## Table of ionisation energy, minimum direct gap and electron affinity: films with (100) faces

For this sheet I ran r2SCAN calculations in VASP 6.6.1 on 9 films with (100) faces. The table gives the resulting ionisation energy, minimum direct gap and electron affinity. I did not relax the structures again, as this had been done beforehand with PBEsol.

| crystal | crystal structure | film | ionisation energy (eV) | minimum direct gap (eV) | electron affinity (eV) |
|---|---|---|---|---|---|
| GaNO4(100) | I-4 | 9.1 Å | 8.1 | 3.62 | 4.58 |
| ZnNiAs2Te2(100) | Pmn2_1 | 4.3 Å | 5.1 | 0.80 | 4.38 |
| AlB2N3(100) | I-4m2 | 8.1 Å | 5.6 | 1.80 | 3.76 |
| Sc3AlN4(100) | I4/mmm | 8.8 Å | 3.7 | 0.88 | 2.83 |
| Rb2CdCl4(100) | I4/mmm | 7.8 Å | 6.3 | 4.20 | 2.49 |
| SiO2(100) | Pna2_1 | 5.1 Å | 8.8 | 6.37 | 2.44 |
| BaCdAsF(100) | P4/nmm | 13.1 Å | 3.7 | 1.35 | 2.37 |
| Sr2Zn2AsPF2(100) | – | 8 Å, P at the surface | 3.7 | 1.55 | 2.20 |
| HfO2(100) | P4_2/nmc | 10.7 Å | 6.0 | 4.36 | 1.67 |

Among these crystals, the minimum direct gap of SiO2(100) is largest, at 6.37 eV, while that of ZnNiAs2Te2(100) is smallest, at 0.80 eV. Crystals with a larger minimum direct gap mostly have a higher ionisation energy as well. Not every pair follows this. For BaCdAsF(100) the minimum direct gap is 1.35 eV and for ZnNiAs2Te2(100) it is 0.80 eV, so BaCdAsF(100) has the larger minimum direct gap, yet the ionisation energy of BaCdAsF(100), 3.7 eV, is lower than that of ZnNiAs2Te2(100), 5.1 eV. The 3 crystals that contain oxygen have a mean minimum direct gap of 4.78 eV. For the others the mean is 1.76 eV.